Summary of outward shift of the neighbours, maximum shift of a host atom and defect formation energy across copper vacancies

For 9 copper vacancies, the table lists outward shift of the neighbours, maximum shift of a host atom and defect formation energy. These are calculated values, obtained with MACE-MPA-0 in MACE.

```json
[
  {"crystal": "Co2CuS4", "crystal structure": "spinel", "defect": "Cu vacancy, cell of 27 atoms", "mean outward shift of neighbours (Å)": 0.014, "max. shift of a host atom (Å)": 0.0, "defect formation energy (eV)": 1.201},
  {"crystal": "NiCu7", "crystal structure": "Fm-3m", "defect": "Cu vacancy (next to 12 Cu), cell of 31 atoms", "mean outward shift of neighbours (Å)": -0.027, "max. shift of a host atom (Å)": 0.0, "defect formation energy (eV)": 1.020},
  {"crystal": "Ti2AlCu", "crystal structure": "P4/mmm", "defect": "Cu vacancy, cell of 31 atoms", "mean outward shift of neighbours (Å)": -0.002, "max. shift of a host atom (Å)": 0.1, "defect formation energy (eV)": 1.963},
  {"crystal": "Al4CuIr", "crystal structure": "I422", "defect": "Cu vacancy, cell of 23 atoms", "mean outward shift of neighbours (Å)": -0.058, "max. shift of a host atom (Å)": 0.1, "defect formation energy (eV)": 0.915},
  {"crystal": "Cu2O", "crystal structure": "Pn-3m", "defect": "Cu vacancy, cell of 47 atoms", "mean outward shift of neighbours (Å)": -0.103, "max. shift of a host atom (Å)": 0.1, "defect formation energy (eV)": -0.649},
  {"crystal": "Cu6AsP", "crystal structure": "P4/mmm", "defect": "Cu vacancy (next to 8 Cu and 4 P), cell of 31 atoms", "mean outward shift of neighbours (Å)": -0.059, "max. shift of a host atom (Å)": 0.1, "defect formation energy (eV)": 0.104},
  {"crystal": "Al2CuAg", "crystal structure": "P2/m", "defect": "Cu vacancy, cell of 31 atoms", "mean outward shift of neighbours (Å)": 0.003, "max. shift of a host atom (Å)": 0.1, "defect formation energy (eV)": 0.607},
  {"crystal": "ScInCu", "crystal structure": "P6_3/mmc", "defect": "Cu vacancy, cell of 35 atoms", "mean outward shift of neighbours (Å)": -0.138, "max. shift of a host atom (Å)": 0.1, "defect formation energy (eV)": 0.906},
  {"crystal": "Ba2YCu3O8", "crystal structure": "P4/mmm", "defect": "Cu vacancy (6-fold site), cell of 27 atoms", "mean outward shift of neighbours (Å)": 0.175, "max. shift of a host atom (Å)": 0.3, "defect formation energy (eV)": 3.263}
]
```

The table suggests that the defect formation energy tends to be higher in crystals whose outward shift of the neighbours is larger, at least as a rule. The Cu vacancy in Cu6AsP goes against this: its outward shift of the neighbours is larger than that of the Cu vacancy in ScInCu (-0.059 Å against -0.138 Å), yet its defect formation energy is lower (0.104 eV against 0.906 eV). The outward shift of the neighbours is largest for the Cu vacancy in Ba2YCu3O8, at 0.175 Å, and smallest for the Cu vacancy in ScInCu, at -0.138 Å. The defect energies are for neutral defects, with atoms exchanged with the pure elements.